## Calculated values of defect formation energy, density of states near the Fermi level and outward shift of the neighbours for a set of point defects in crystals that contain titanium

For this table we calculated the defect formation energy, density of states near the Fermi level and outward shift of the neighbours of 12 point defects in crystals that contain titanium, using PBEsol as implemented in VASP.

| crystal | crystal structure | defect | defect formation energy (eV) | DOS within 0.4 eV of the Fermi level (states/eV per atom) | mean outward shift of neighbours (Å) |
|---|---|---|---|---|---|
| TiNbC2 | R-3m | Ti-on-Nb antisite, cell of 28 atoms | -0.57 | 0.30 | -0.024 |
| TiTaAl6 | Cmmm | Ti-on-Ta antisite, cell of 32 atoms | -0.33 | 0.35 | -0.009 |
| HfTi2N3 | I4/mmm | Hf-on-Ti antisite, cell of 30 atoms | 0.00 | 0.37 | 0.029 |
| TiNbSi4 | Amm2 | Si vacancy (site 1 of 4), cell of 29 atoms | 0.02 | 0.32 | -0.059 |
| TiNbAlC | P-3m1 | Nb-on-Ti antisite, cell of 32 atoms | 0.18 | 0.34 | 0.018 |
| HfTiC2 | P4/mmm | Ti-on-Hf antisite, cell of 32 atoms | 0.19 | 0.16 | -0.043 |
| Na2Ti2Sb2O | I4/mmm | Na vacancy, cell of 34 atoms | 0.97 | 0.50 | -0.032 |
| TiAl | WC type | Al vacancy, cell of 35 atoms | 2.50 | 1.10 | 0.010 |
| HfTi3Si4 | Pm | Si vacancy (site 3 of 4), cell of 31 atoms | 3.07 | 0.53 | -0.015 |
| TiNbRu2O8 | Cmm2 | Ru vacancy (site 2 of 2), cell of 23 atoms | 3.19 | 0.50 | 0.114 |
| Ti2Mo2CN | I-4m2 | N vacancy, cell of 29 atoms | 3.45 | 0.71 | -0.015 |
| Ti7WN8 | P-3m1 | Ti vacancy (site 1 of 3), cell of 31 atoms | 3.60 | 0.50 | 0.079 |

As a rule of thumb for this set, the higher the density of states near the Fermi level, the higher the defect formation energy, with some exceptions. One exception is the Ti-on-Ta antisite in TiTaAl6. Its density of states near the Fermi level is higher than that of the Ti-on-Hf antisite in HfTiC2 (0.35 states/eV per atom against 0.16 states/eV per atom), yet its defect formation energy is lower (-0.33 eV against 0.19 eV). The same happens with the Al vacancy in TiAl and the Ti vacancy in Ti7WN8. Although the Al vacancy in TiAl has a higher density of states near the Fermi level than the Ti vacancy in Ti7WN8 (1.10 states/eV per atom versus 0.50 states/eV per atom), its defect formation energy of 2.50 eV is lower than that of the Ti vacancy in Ti7WN8, which is 3.60 eV. If you sort by defect formation energy, the Ti vacancy in Ti7WN8 comes out on top with 3.60 eV, while the Ti-on-Nb antisite in TiNbC2 sits at the bottom with -0.57 eV. These are neutral defects, and the energies assume atoms are exchanged with the pure elements.